### Crystals that contain hydrogen compared by shear modulus, transverse speed of sound, density and formation energy

This entry covers 10 crystals that contain hydrogen. Their shear modulus, transverse speed of sound, density and formation energy were calculated with PBE, using the unnamed code.

```
crystal              shear modulus (GPa)  transverse speed of sound (km/s)  density (g/cm³)  formation energy (eV/atom)
LiAgH2 (Pmn2_1)                       22                              2.21             4.54                       -0.13
KNaH2S2 (Pm)                           5                              1.83             1.63                       -0.71
AgHF2 (R-3m)                           5                              1.11             4.07                       -1.30
Na3LiH8Cl4O4 (C2/m)                   11                              2.53             1.74                       -1.35
NaLiH4Cl2O2 (Cmcm)                    12                              2.58             1.73                       -1.35
NaLi3H8Cl4O4 (C2/m)                   12                              2.68             1.73                       -1.36
InHO2 (Pmn2_1)                        60                              3.18             5.89                       -1.37
LaHS (P4/nmm)                         40                              2.76             5.23                       -1.56
ScHF (half-Heusler)                   32                              3.14             3.26                       -1.79
YHF (half-Heusler)                    36                              2.81             4.54                       -1.94
```

Where the shear modulus is higher, the transverse speed of sound is mostly higher too. Compare LaHS with ScHF. The shear modulus of LaHS is higher, at 40 GPa versus 32 GPa. Its transverse speed of sound, at 2.76 km/s versus 3.14 km/s, is lower all the same. Of all entries, InHO2 shows the highest transverse speed of sound (3.18 km/s). The lowest transverse speed of sound belongs to AgHF2 (1.11 km/s).

Not every crystal here is known to be makeable. Some of them exist only as calculations.